## A table of density and mean nearest-neighbour distance for crystals that contain selenium

Below you will find 7 crystals that contain selenium. Their density and mean nearest-neighbour distance were calculated with LDA, and CP2K was the program used.

| crystal | density (g/cm³) | mean nearest-neighbour distance (Å) |
|---|---|---|
| Sc2GeTe2Se2 (R3m) | 5.2 | 2.6498 |
| VSnSe2S2 (Pm) | 5.3 | 2.4158 |
| AlGaIn2Te2Se2 (Pm) | 5.3 | 2.5560 |
| MgHgSe2 (R3m) | 5.9 | 2.5843 |
| GaInTeSe (Ima2) | 6.3 | 2.6790 |
| BiSb3Te3Se3 (R3m) | 6.9 | 2.9472 |
| Zn3Te2Se (C2/m) | 7.0 | 2.6566 |

Looking down the column, Zn3Te2Se has the highest density in the table (7.0 g/cm³), while Sc2GeTe2Se2 has the lowest (5.2 g/cm³). Next, compare mean nearest-neighbour distance and density. In this table, a larger mean nearest-neighbour distance usually goes along with a higher density. Exceptions do occur, such as Sc2GeTe2Se2 compared with VSnSe2S2. With 2.6498 Å against 2.4158 Å, Sc2GeTe2Se2 has the larger mean nearest-neighbour distance, but its density (5.2 g/cm³) is lower than that of VSnSe2S2 (5.3 g/cm³). Compare Sc2GeTe2Se2 and Zn3Te2Se: their mean nearest-neighbour distance is nearly the same (2.6498 Å and 2.6566 Å), but their density differs clearly (5.2 g/cm³ and 7.0 g/cm³).